# Films with (010) faces and their mean nearest-neighbour distance, minimum direct gap and ionisation energy

The table below lists mean nearest-neighbour distance, minimum direct gap and ionisation energy for 10 films with (010) faces. All values were calculated with PBEsol in VASP 6.6.1.

\begin{tabular}{lrrrrr}
\hline
crystal & crystal structure & film & mean nearest-neighbour distance (Å) & minimum direct gap (eV) & ionisation energy (eV) \\
\hline
YScIn2N4(010) & – & 9 Å, Y at the surface & 2.2545 & 1.980 & 3.531 \\
ScAlN2(010) & Pmmn & 4.4 Å & 2.0616 & 1.439 & 3.917 \\
GaIn2SbAs2(010) & Cm & 4.3 Å & 2.5175 & 1.419 & 5.011 \\
Sc3AlN4(010) & C2/m & 6.2 Å & 1.9821 & 1.257 & 3.532 \\
Sc2AlIn2N5(010) & Imm2 & 6.8 Å & 2.1801 & 1.019 & 4.200 \\
Sc3Al2N5(010) & Immm & 8.8 Å & 2.1031 & 0.718 & 3.890 \\
AlGa5P6(010) & Cm & 5.8 Å & 2.3350 & 0.436 & 5.498 \\
Sc2Sb2Te5Se(010) & Cm & 8.0 Å & 2.7496 & 0.322 & 4.867 \\
CdHg2Te3(010) & Imm2 & 20.8 Å & 2.7932 & 0.318 & 4.993 \\
AlAuS3(010) & Cc & 22.5 Å & 2.3038 & 0.290 & 6.030 \\
\hline
\end{tabular}

The highest ionisation energy belongs to AlAuS3(010), with 6.030 eV. The lowest belongs to YScIn2N4(010), with 3.531 eV. Crystals with a higher ionisation energy mostly have a smaller minimum direct gap. It is a tendency, not a strict rule.

Compare GaIn2SbAs2(010) with Sc3Al2N5(010). GaIn2SbAs2(010) has the higher ionisation energy of the two, 5.011 eV against 3.890 eV. Its minimum direct gap is still larger, 1.419 eV against 0.718 eV. ScAlN2(010) and Sc3AlN4(010) form a further exception. ScAlN2(010) has 3.917 eV for its ionisation energy and Sc3AlN4(010) has 3.532 eV, so the ionisation energy of ScAlN2(010) is higher. Even so, ScAlN2(010) has a minimum direct gap of 1.439 eV, which is larger than the 1.257 eV of Sc3AlN4(010). Split the table by whether the crystals contain nitrogen. The 5 that do average 3.814 eV in ionisation energy, the others 5.280 eV. ScAlN2(010) has an ionisation energy of 3.917 eV and Sc3Al2N5(010) one of 3.890 eV, nearly the same. The minimum direct gap is 1.439 eV for ScAlN2(010) but 0.718 eV for Sc3Al2N5(010).